Calculated density, density of states near the Fermi level and volume per atom for crystals that contain tantalum

Below are 12 crystals that contain tantalum. Their density, density of states near the Fermi level and volume per atom come from calculations with optB88-vdW, run in SIESTA 5.4.2. Keep in mind that the mean atomic mass is fixed by the formula. It is not an outcome of the calculations.

```
crystal             mean atomic mass (u)  density (g/cm³)  DOS within 0.2 eV of the Fermi level (states/eV per atom)  volume per atom (Å³)
TaN (WC type)                         97           14.767                                                        0.0                 10.96
TaC (rock salt)                       96           14.239                                                        0.3                 11.25
TaAg (P4/nmm)                        144           13.279                                                        0.8                 18.06
TaN (wurtzite)                        97           12.313                                                        0.2                 13.15
TaC (R3m)                             96           12.190                                                        0.4                 13.14
TaNbN2 (Imm2)                         75           11.397                                                        0.1                 11.00
TaReMoP3 (Amm2)                       93           10.193                                                        0.4                 15.10
TaNb4N5 (C2/m)                        62            9.417                                                        0.4                 10.98
TaBi2SbCl2 (P-6m2)                   132            8.649                                                        0.5                 25.33
Ba2TaRuO6 (P4/mmm)                    65            7.935                                                        0.4                 13.66
ZrTi2TaSi4 (Cmmm)                     60            6.150                                                        0.6                 16.21
TaSi4Ge2C3 (R3m)                      47            5.341                                                        0.3                 14.75
```

The highest density of states near the Fermi level in this set belongs to TaAg, and the lowest density of states near the Fermi level belongs to TaN (WC type). Their values are 0.8 states/eV per atom and 0.0 states/eV per atom. For most crystals here, the volume per atom and the density of states near the Fermi level change in the same direction. A larger volume per atom usually comes with a higher density of states near the Fermi level. Not every pair fits. Compare TaN (wurtzite) (volume per atom 13.15 Å³, density of states near the Fermi level 0.2 states/eV per atom) with TaNb4N5 (volume per atom 10.98 Å³, density of states near the Fermi level 0.4 states/eV per atom). The volume per atom is larger for TaN (wurtzite), and yet the density of states near the Fermi level is lower. The same kind of exception appears for TaSi4Ge2C3 and TaC (R3m). Although TaSi4Ge2C3 has the larger volume per atom of the two (14.75 Å³ against 13.14 Å³), its density of states near the Fermi level of 0.3 states/eV per atom is lower than that of TaC (R3m), which is 0.4 states/eV per atom. It helps to look at a subset. Among the crystals, 4 contain nitrogen. Their mean density of states near the Fermi level is 0.2 states/eV per atom, against 0.5 states/eV per atom for the remaining ones. TaN (WC type) has a volume per atom of 10.96 Å³ and TaNb4N5 one of 10.98 Å³, so the two are nearly equal in this respect. Their density of states near the Fermi level tells a different story: 0.0 states/eV per atom for TaN (WC type), 0.4 states/eV per atom for TaNb4N5.